The table holds 10 crystals that contain indium. It lists their minimum direct gaps. ABINIT 10.8.3 was used to compute these with AM05. All structures had been relaxed with r2SCAN before this step. The mean atomic mass is a property of the formula. The calculations do not produce it.

<table>
<tr><th>crystal</th><th>structure</th><th>minimum direct gap (eV)</th><th>mean atomic mass (u)</th></tr>
<tr><td>YSc2InN4</td><td>Pmmm</td><td>0.7</td><td>43.71</td></tr>
<tr><td>Al3InN4</td><td>Cm</td><td>2.3</td><td>31.47</td></tr>
<tr><td>In3AsP2</td><td>I-4m2</td><td>0.2</td><td>80.22</td></tr>
<tr><td>Al2Ga3InP6</td><td>P3m1</td><td>1.0</td><td>46.98</td></tr>
<tr><td>Al2In3As3P2</td><td>R3m</td><td>0.6</td><td>68.51</td></tr>
<tr><td>Al5InSb4As2</td><td>P3m1</td><td>0.3</td><td>73.88</td></tr>
<tr><td>AlInAsP</td><td>R3m</td><td>1.2</td><td>61.92</td></tr>
<tr><td>Al2Ga3InAs6</td><td>P3m1</td><td>0.3</td><td>68.96</td></tr>
<tr><td>AlIn5As2P4</td><td>P3m1</td><td>0.4</td><td>72.90</td></tr>
<tr><td>InAlN2</td><td>Pmc2_1</td><td>1.4</td><td>42.45</td></tr>
</table>

The minimum direct gap mostly falls as the mean atomic mass grows. A few crystals may break this pattern. An exception: AlInAsP has a mean atomic mass of 61.92 u, above the 43.71 u of YSc2InN4. Its minimum direct gap, 1.2 eV, is larger than the 0.7 eV of YSc2InN4. The largest minimum direct gap belongs to Al3InN4, with 2.3 eV. The smallest belongs to In3AsP2, with 0.2 eV.